**Computed density and lattice parameter a for crystals of space group R-3m that contain tellurium**

The density and lattice parameter a shown here for 18 crystals of space group R-3m that contain tellurium were not measured but calculated, with LDA as implemented in SIESTA. Unlike the other columns, the mean atomic mass was derived from the formula of each crystal rather than calculated.

| crystal | density (g/cm³) | mean atomic mass (u) | a (Å) |
|---|---|---|---|
| AuIrTe2 | 9.991 | 161.1 | 3.98 |
| HgZnTe2 | 8.757 | 130.3 | 4.11 |
| TlBiTe2 | 8.366 | 167.1 | 4.49 |
| PbBi2Te4 | 8.137 | 162.2 | 4.42 |
| Bi4Te3Se3 | 7.971 | 145.6 | 4.27 |
| Bi2Te2S | 7.743 | 141.0 | 4.25 |
| SnBi2Te4 | 7.637 | 149.6 | 4.40 |
| GeBi2Te4 | 7.606 | 143.0 | 4.33 |
| SnPbTe2 | 7.567 | 145.3 | 4.48 |
| ZnCdTe2 | 7.373 | 108.2 | 4.09 |
| In2Te3 | 6.978 | 122.5 | 4.25 |
| Ga2Te3 | 6.831 | 104.4 | 4.05 |
| SnSb2Te4 | 6.592 | 124.7 | 4.33 |
| SnTe | 6.520 | 123.2 | 4.30 |
| Sb2TeSe2 | 6.435 | 105.8 | 4.11 |
| Sc2Sb2Te3 | 6.059 | 102.3 | 3.82 |
| Al2GeTe4 | 5.694 | 91.0 | 3.91 |
| GaGeTe | 5.530 | 90.0 | 4.05 |

The lattice parameter a ranged from 3.82 Å for Sc2Sb2Te3 to 4.49 Å for TlBiTe2. Crystals with a larger lattice parameter a generally also had a higher mean atomic mass. This did not hold for SnTe and AuIrTe2. The lattice parameter a of SnTe, 4.30 Å, exceeded that of AuIrTe2, 3.98 Å, but the mean atomic mass of SnTe was lower, at 123.2 u against 161.1 u.